Here we compare 6 crystals with the antifluorite structure by their lattice parameter a, Fermi velocity and density. The values are not measured but calculated, with TPSS in VASP 6.6.1. The mean atomic mass follows from the formula of each crystal and is not among the calculated results.

| crystal | a (Å) | mean Fermi velocity (×10⁵ m/s) | density (g/cm³) | mean atomic mass (u) |
|---|---|---|---|---|
| Hg2Sn | 6.99 | 10.35 | 10.109 | 173 |
| Al2Pt | 5.92 | 10.03 | 7.961 | 83 |
| Al2Pd | 5.91 | 10.68 | 5.149 | 53 |
| Be2Sn | 5.82 | 7.16 | 4.606 | 46 |
| Ti2Ni | 5.79 | 1.92 | 5.283 | 51 |
| V2Co | 5.50 | 2.34 | 6.414 | 54 |

Of all the crystals listed, Al2Pd has the highest Fermi velocity (10.68 ×10⁵ m/s) and Ti2Ni the lowest (1.92 ×10⁵ m/s). By and large, lattice parameter a and Fermi velocity rise together in this table, with a larger lattice parameter a usually meaning a higher Fermi velocity. Not every pair fits, however. For Hg2Sn and Al2Pd the lattice parameter a is 6.99 Å and 5.91 Å, and the Fermi velocity is 10.35 ×10⁵ m/s and 10.68 ×10⁵ m/s, so the larger lattice parameter a here goes with the lower Fermi velocity. Compare Be2Sn and Ti2Ni. Their lattice parameter a is almost equal, at 5.82 Å and 5.79 Å, whereas the Fermi velocity is 7.16 ×10⁵ m/s for the one and 1.92 ×10⁵ m/s for the other.